Table of elastic constant C33 and elastic constant C12 for crystals of four elements

Here we report calculated elastic constant C33 and elastic constant C12 for 20 crystals of four elements. All values come from SevenNet-l3i5 calculations run in SevenNet.

```
crystal      structure  C33 (GPa)  C12 (GPa)
Ti4VCN4            R3m     450.23        190
YSc2AlN4        I4/mmm     412.96         93
ZrHfWN3           P3m1     373.31        276
Lu2YAlN4           R3m     345.92        139
ZnCdCu2O4       P4/mmm     233.23        141
Zr3Co3SiGe2        P-6     231.17        113
Lu2CdSiO6          R-3     201.48        136
CrFeCu2Sb2        P4mm     187.93         82
NaLaTiO4          I4mm     178.80         64
CaRuTeO2        P4/mmm     177.05        153
Ca2MgZn3O6          R3     141.43         78
CoPdSi2Ge2        R-3m     115.49        100
TlBiSeS         P4/mmm     109.74         52
La6ZnAlC2       P4/mmm      96.41         41
Zn2Hg3Se2S3        R3m      88.96         40
Sr2NiCuAs2       P-6m2      81.30         45
Zn4CdTe4Se         R3m      77.88         31
Mn3Zn2CdTe6       P312      60.60         42
Ba6GaBiO2       P4/mmm      45.34         21
Cs2HgPBr6       P4/mmm      33.75         19
```

Crystals with a higher elastic constant C12 tend to have a higher elastic constant C33 as well, though not necessarily without exceptions. The trend does not hold for CaRuTeO2 and YSc2AlN4. Although the elastic constant C12 of CaRuTeO2 is higher (153 GPa versus 93 GPa), its elastic constant C33 (177.05 GPa) is lower than that of YSc2AlN4 (412.96 GPa). A second exception is CoPdSi2Ge2, which has a higher elastic constant C12 than NaLaTiO4 (100 GPa against 64 GPa), yet its elastic constant C33 is lower than that of NaLaTiO4 (115.49 GPa against 178.80 GPa). At the top end of the elastic constant C33 values sits Ti4VCN4 with 450.23 GPa. At the bottom end is Cs2HgPBr6 with 33.75 GPa.